Point defects in crystals that contain carbon compared by change in volume per atom and distance to the site's neighbours

The table below lists the change in volume per atom and distance to the site's neighbours of 13 point defects in crystals that contain carbon, all calculated with PBEsol in VASP 6.6.1.

<table>
<tr><th>crystal</th><th>crystal structure</th><th>defect</th><th>change in volume (%)</th><th>mean distance to neighbours (Å)</th></tr>
<tr><td>TiSi5C6</td><td>P3m1</td><td>16.7% N</td><td>-1.4</td><td>1.92</td></tr>
<tr><td>Ti2TaSi3C6</td><td>P3m1</td><td>16.7% N</td><td>-1.3</td><td>1.97</td></tr>
<tr><td>Zr3HfC4</td><td>Pm-3m</td><td>Nb-doped, cell of 32 atoms</td><td>-0.7</td><td>2.29</td></tr>
<tr><td>Ti4CN</td><td>Cmmm</td><td>W-doped, cell of 24 atoms</td><td>-0.3</td><td>2.08</td></tr>
<tr><td>Zr3CN2</td><td>I4/mmm</td><td>O-doped, cell of 30 atoms</td><td>0.1</td><td>2.37</td></tr>
<tr><td>ScTaC2</td><td>Pmmn</td><td>6.25% B</td><td>0.7</td><td>2.30</td></tr>
<tr><td>GeSn3C2</td><td>P3m1</td><td>12.5% N</td><td>0.9</td><td>2.27</td></tr>
<tr><td>SnC</td><td>zinc blende</td><td>25% N</td><td>1.1</td><td>2.20</td></tr>
<tr><td>MoSi2C3</td><td>P3m1</td><td>6.25% In</td><td>2.0</td><td>2.11</td></tr>
<tr><td>WC</td><td>WC type</td><td>Bi-doped, cell of 36 atoms</td><td>2.3</td><td>2.38</td></tr>
<tr><td>NbC</td><td>I4/mmm</td><td>12.5% S, +1.6% biaxial strain in the (001) plane</td><td>2.6</td><td>2.44</td></tr>
<tr><td>Si2GeC</td><td>P-4m2</td><td>P-doped, cell of 32 atoms</td><td>3.9</td><td>2.35</td></tr>
<tr><td>TiTaCN</td><td>R3m</td><td>25% P</td><td>6.8</td><td>2.37</td></tr>
</table>

The largest change in volume per atom belongs to TiTaCN with 25% P (6.8 %), while TiSi5C6 with 16.7% N has the smallest (-1.4 %). The change in volume per atom and the distance to the site's neighbours are broadly linked, in that crystals with a larger change in volume per atom mostly show a larger distance to the site's neighbours. The tendency does not hold everywhere. Compared with O-doped Zr3CN2, MoSi2C3 with 6.25% In has a larger change in volume per atom (2.0 % against 0.1 %) but a smaller distance to the site's neighbours (2.11 Å against 2.37 Å).